We calculated the electron affinity and ionisation energy of 13 films with (010) faces with PBE+D3(BJ), using GPAW. The results are summarized in the table. All geometries had been relaxed with PBE prior to the calculations reported here.

| crystal | crystal structure | film | electron affinity (eV) | ionisation energy (eV) |
|---|---|---|---|---|
| Sb4Te3Se3(010) | C2/m | 8.3 Å | 3.72 | 4.794 |
| SiGeN2O(010) | Cc | 8.6 Å | 4.07 | 6.373 |
| B3PN2(010) | Cm | 5.3 Å | 5.33 | 5.348 |
| Al2Ga2InAs2P3(010) | Cm | 8.0 Å | 3.92 | 5.237 |
| SnSiO4(010) | Cmmm | 9.8 Å | 5.71 | 6.859 |
| Li2AgBr3(010) | C2/m | 18.0 Å | 3.30 | 5.741 |
| Al3GaAs3P(010) | Cm | 10.0 Å | 4.45 | 5.314 |
| Ga6As5P(010) | Cm | 6.1 Å | 4.71 | 5.109 |
| Al2GaP3(010) | Cc | 5.8 Å | 5.13 | 5.588 |
| Cu2ICl(010) | Pmc2_1 | 14.0 Å | 3.61 | 4.556 |
| Ga3SbAsP(010) | Cm | 6.2 Å | 4.68 | 4.988 |
| Al4SbAsP2(010) | Cm | 10.1 Å | 4.52 | 5.227 |
| Al2O3(010) | Pnnm | 14.6 Å | 4.17 | 7.386 |

The electron affinity does not follow the ionisation energy in any clear way across this set. The highest ionisation energy in the table belongs to Al2O3(010), at 7.386 eV, and the lowest to Cu2ICl(010), at 4.556 eV. Of the crystals listed, 3 contain oxygen. Their mean ionisation energy is 6.873 eV, compared with 5.190 eV for the others.